The table below lists the distance to the site's neighbours and change in volume per atom of 15 point defects in crystals that contain phosphorus, all calculated with LDA in CP2K.

| crystal | crystal structure | defect | mean distance to neighbours (Å) | change in volume (%) |
|---|---|---|---|---|
| GaAlP2 | R3m | C-doped, +4.5% biaxial strain in the (0001) plane, cell of 28 atoms | 2.06 | −2.07 |
| InP | rock salt | Cd-doped, cell of 32 atoms | 2.73 | −0.27 |
| Ga2In2As3P | R3m | 16.7% Ge | 2.57 | −0.19 |
| GaInSbP | P3m1 | 11.1% Sn | 2.66 | 0.45 |
| ZnGeP2 | I-42d | In-doped, cell of 40 atoms | 2.50 | 1.42 |
| AlGaPN | P3m1 | Pb-doped, +2% biaxial strain in the (0001) plane, cell of 36 atoms | 2.24 | 1.45 |
| Ga4Sb3P | P-43m | 16.7% Te | 2.70 | 1.72 |
| AlGa5As2P4 | P3m1 | Pb-doped, cell of 36 atoms | 2.60 | 1.88 |
| AlGaIn3P5 | Imm2 | 10% Se | 2.61 | 2.19 |
| In5As4P | I-4 | 8.33% Te | 2.86 | 2.47 |
| In3AgP2Se2 | P-4m2 | Te-doped, cell of 32 atoms | 2.84 | 2.85 |
| CdP2 | Pna2_1 | Pb-doped, cell of 24 atoms | 2.53 | 3.43 |
| AlP | zinc blende | 12.5% Te | 2.65 | 4.31 |
| InBPN | P3m1 | 25% Sn | 2.25 | 5.24 |
| Al8P3N5 | P3m1 | 12.5% Pb | 2.55 | 10.34 |

Comparing the distance to the site's neighbours with the change in volume per atom row by row, no consistent pattern shows up. Despite a very similar distance to the site's neighbours, 2.57 Å and 2.55 Å, the change in volume per atom of Ga2In2As3P with 16.7% Ge (−0.19 %) is clearly different from that of Al8P3N5 with 12.5% Pb (10.34 %). The 3 crystals that contain nitrogen have a mean distance to the site's neighbours of 2.35 Å, against 2.61 Å for the rest.